The table lists 12 sheets that contain selenium with their layer spacing, interlayer binding energy and mean nearest-neighbour distance, calculated with SevenNet-l3i5+D3(BJ) in SevenNet.

| crystal | form | layer spacing (Å) | binding energy of the two layers (J/m²) | mean nearest-neighbour distance (Å) |
|---|---|---|---|---|
| BiSbSe3 | turned 180°, Se over Se | 10.62 | 0.201 | 2.860 |
| Bi2Se3 | turned 180°, Se over Se | 10.67 | 0.203 | 2.901 |
| Ga2SeS | turned 180°, Se over S | 8.29 | 0.210 | 2.411 |
| In2TeSe | turned 180°, Se over In | 8.74 | 0.248 | 2.761 |
| GeSeS | parallel, Se over Se | 5.68 | 0.347 | 2.476 |
| BiSbTe2Se | parallel, Te over Sb | 10.28 | 0.348 | 3.010 |
| Bi2TeSe2 | turned 180°, Se over Te | 10.03 | 0.358 | 2.944 |
| Sb2Te2Se | turned 180°, Te over Sb | 10.01 | 0.370 | 2.947 |
| HfSe2 | turned 180°, Se over a deeper Se | 6.22 | 0.384 | 2.671 |
| MoSe2 | parallel, Se over Se | 6.70 | 0.427 | 2.532 |
| MoTeSe | parallel, Se over Te | 6.90 | 0.456 | 2.601 |
| MoSeS | turned 180°, S over a hollow | 6.09 | 0.535 | 2.450 |

The mean nearest-neighbour distance of BiSbTe2Se, 3.010 Å, is the largest mean nearest-neighbour distance in the table. At the other end stands Ga2SeS with 2.411 Å. The mean nearest-neighbour distance and the layer spacing tend to increase together. Sb2Te2Se and BiSbSe3 run against this. Sb2Te2Se has the larger mean nearest-neighbour distance (2.947 Å against 2.860 Å), but its layer spacing, 10.01 Å, is smaller than the 10.62 Å of BiSbSe3.